Worked example: maximum atomic spin moment, density of states near the Fermi level and distance to the site's neighbours of point defects in crystals that contain sulfur

Here we look at 6 point defects in crystals that contain sulfur. Their maximum atomic spin moment, density of states near the Fermi level and distance to the site's neighbours, given in the table, come from calculations with PBE carried out in VASP.

```
crystal,crystal structure,defect,max. spin moment of an atom (μB),DOS within 0.4 eV of the Fermi level (states/eV per atom),mean distance to neighbours (Å)
MnS,rock salt,"Se-doped, cell of 32 atoms",4.166,0.53,2.6343
MnCu2SnS4,I-42m,12.5% Mg,4.065,0.18,2.4567
In2FeS4,spinel,"Cr-doped, cell of 28 atoms",3.420,0.44,2.3883
Cr2CuS4,spinel,"Ag-doped, cell of 28 atoms",2.717,0.41,2.4229
MnS2,Pa-3,12.5% Fe,1.152,0.49,2.2717
Co3S4,Fd-3m,"Zn-doped, cell of 28 atoms",0.650,0.62,2.3070
```

There is a general tendency for the distance to the site's neighbours to be larger in crystals whose maximum atomic spin moment is larger, even if not every pair follows it. A case that runs against it is Cr-doped In2FeS4, whose maximum atomic spin moment of 3.420 μB exceeds the 2.717 μB of Ag-doped Cr2CuS4, while its distance to the site's neighbours of 2.3883 Å is smaller than the value for Ag-doped Cr2CuS4, 2.4229 Å. The maximum atomic spin moment is largest for Se-doped MnS, at 4.166 μB, and smallest for Zn-doped Co3S4, at 0.650 μB.